**Calculated band gaps of crystals that contain oxygen**

For 12 crystals that contain oxygen, the table gives the band gaps as we calculate them with HSE06, using Quantum ESPRESSO 7.5. We relax the crystal structures with r2SCAN before these calculations. The formula alone gives the mean atomic mass, so this column is not a calculated result.

| crystal | structure | mean atomic mass (u) | band gap (eV) |
|---|---|---|---|
| Hf2N2O | I4/mmm | 80.2 | 2.538 |
| La2O3 | R-3c | 65.2 | 5.109 |
| CdO | P4_2/mnm | 64.2 | 0.911 |
| Sr2HfTiO6 | Amm2 | 49.8 | 4.067 |
| MgCd2O3 | P3m1 | 49.5 | 1.435 |
| HfTiO4 | P2/c | 48.4 | 4.779 |
| Mn3WO6 | R-3 | 44.5 | 2.478 |
| CsClO3 | R3m | 43.3 | 7.094 |
| ZnO | wurtzite | 40.7 | 2.342 |
| ZrTiO4 | P2_1 | 33.8 | 4.281 |
| ScNbSi2O8 | I-4m2 | 26.8 | 4.448 |
| TiO2 | P4_2/mnm | 26.6 | 3.379 |

The band gap is largest for CsClO3, at 7.094 eV, and smallest for CdO, at 0.911 eV. For these crystals, the mean atomic mass tells us little about the band gap: the two show no clear relation. A close match in mean atomic mass (49.8 u for Sr2HfTiO6, 49.5 u for MgCd2O3) does not carry over to the band gap, which is 4.067 eV for Sr2HfTiO6 and 1.435 eV for MgCd2O3.